## Computed lattice parameter c, minimum direct gap, density and volume per atom across crystals of space group I-42m

Calculated lattice parameter c, minimum direct gap, density and volume per atom for 7 crystals of space group I-42m (MN15, VASP 6.6.1).

| crystal | c (Å) | minimum direct gap (eV) | density (g/cm³) | volume per atom (Å³) |
|---|---|---|---|---|
| LiAlCd2Se4 | 11.30 | 3.82 | 4.6 | 25.688 |
| AlCd2AgSe4 | 11.42 | 3.08 | 5.3 | 26.343 |
| MgCu2GeTe4 | 11.88 | 2.37 | 5.4 | 28.475 |
| ZnCu2GeTe4 | 12.06 | 1.88 | 5.9 | 27.303 |
| CdCu2GeTe4 | 11.96 | 2.01 | 6.0 | 28.526 |
| AlCd2AuSe4 | 11.61 | 2.55 | 6.1 | 26.127 |
| Cu2HgGeTe4 | 11.97 | 1.63 | 6.6 | 28.481 |

Of all entries, Cu2HgGeTe4 shows the highest density (6.6 g/cm³) and LiAlCd2Se4 the lowest (4.6 g/cm³). Where the minimum direct gap is larger, the density tends to be lower.

The trend fails for AlCd2AuSe4 and ZnCu2GeTe4. Although the minimum direct gap of AlCd2AuSe4 is larger (2.55 eV, against 1.88 eV), its density is higher, at 6.1 g/cm³ against 5.9 g/cm³. For the 4 entries that contain copper, the mean density comes to 6.0 g/cm³, against 5.3 g/cm³ for the others.